The table gives the volume per atom, band gap and density calculated for 20 crystals of space group Cm. The calculations were performed with the unnamed plane-wave code at the rVV10 level. The mean atomic mass was obtained from the formula and not from the calculations.

| crystal | mean atomic mass (u) | volume per atom (Å³) | band gap (eV) | density (g/cm³) |
|---|---|---|---|---|
| Si2TeS3 | 47 | 27.702 | 1.5 | 2.8 |
| ScBN2 | 21 | 9.823 | 0.3 | 3.5 |
| V2MoO8 | 30 | 13.500 | 1.0 | 3.6 |
| Al5GaAs3I3 | 68 | 29.200 | 0.0 | 3.8 |
| Mg3GeO4 | 26 | 11.181 | 2.0 | 3.9 |
| Al4Ga2As3I3 | 71 | 29.349 | 0.0 | 4.0 |
| ZnSiSe3 | 66 | 24.636 | 0.3 | 4.5 |
| AlInSe2 | 75 | 27.030 | 1.4 | 4.6 |
| Zn5Ge3O8 | 42 | 14.651 | 0.0 | 4.8 |
| Ga2AsI | 85 | 29.684 | 0.0 | 4.8 |
| Ge3Sn5Te4 | 110 | 34.397 | 0.0 | 5.3 |
| Ga4Te5Se | 100 | 28.816 | 0.0 | 5.7 |
| InBSbN | 65 | 18.766 | 0.0 | 5.8 |
| Nb4Te5S3 | 92 | 25.313 | 0.0 | 6.0 |
| Ge3Sn2Pb3Te2Se6 | 113 | 29.444 | 0.7 | 6.4 |
| W2MoS6 | 73 | 18.537 | 0.9 | 6.5 |
| WMo3Se6S2 | 84 | 20.665 | 0.8 | 6.8 |
| Bi3SbTe2Se4 | 132 | 31.473 | 0.2 | 7.0 |
| TaMo3Se8 | 92 | 21.551 | 0.0 | 7.1 |
| W4Te3S5 | 107 | 21.654 | 0.7 | 8.2 |

A tendency for the mean atomic mass to be higher in crystals whose density is higher can be seen in the table. An exception is found for WMo3Se6S2 and Ge3Sn5Te4. The density of WMo3Se6S2 is higher (6.8 g/cm³ against 5.3 g/cm³), yet its mean atomic mass is lower (84 u against 110 u). The smaller density of Ge3Sn5Te4 relative to WMo3Se6S2 is caused by the volume per atom alone: 34.397 Å³ for Ge3Sn5Te4 against 20.665 Å³ for WMo3Se6S2. This more than offsets the heavier atoms of Ge3Sn5Te4, given that the density is obtained by dividing the mean atomic mass by the volume per atom. The density ranges from 2.8 g/cm³ for Si2TeS3 to 8.2 g/cm³ for W4Te3S5. When the crystals are grouped, the 3 that contain tungsten show a mean density of 7.2 g/cm³, while the remainder show 4.9 g/cm³.